For 9 films with (100) faces, the density of states near the Fermi level and work function were calculated with optB86b-vdW, using VASP. The results are collected in the following table. The atomic positions and cells had been relaxed with PBEsol before the present calculations were made.

```
crystal         crystal structure                     film  DOS within 0.2 eV of the Fermi level (states/eV per atom)  work function (eV)
SiC(100)                     Ama2                    7.2 Å                                                      0.195                 4.7
BaMg2Ge2(100)                   –   9 Å, Mg at the surface                                                      0.318                 3.3
ZrPtSi2(100)               Pmn2_1                    8.1 Å                                                      0.387                 4.3
Sn(100)                  I4_1/amd                    8.7 Å                                                      0.567                 4.3
Ta5Ga9Cd6(100)                  –  10 Å, Cd at the surface                                                      0.615                 4.5
TiSi(100)                       –   7 Å, Ti at the surface                                                      0.671                 4.1
Zr4CN(100)                   Cmmm                    7.6 Å                                                      0.767                 3.6
Co3B(100)                    Pnma                    7.6 Å                                                      1.020                 4.9
ZrCo2Si2(100)              I4/mmm                    5.6 Å                                                      1.058                 4.6
```

Across these crystals, the work function did not follow the density of states near the Fermi level in any recognisable way. Among the crystals of the table, ZrCo2Si2(100) had the highest density of states near the Fermi level, at 1.058 states/eV per atom, and SiC(100) the lowest, at 0.195 states/eV per atom.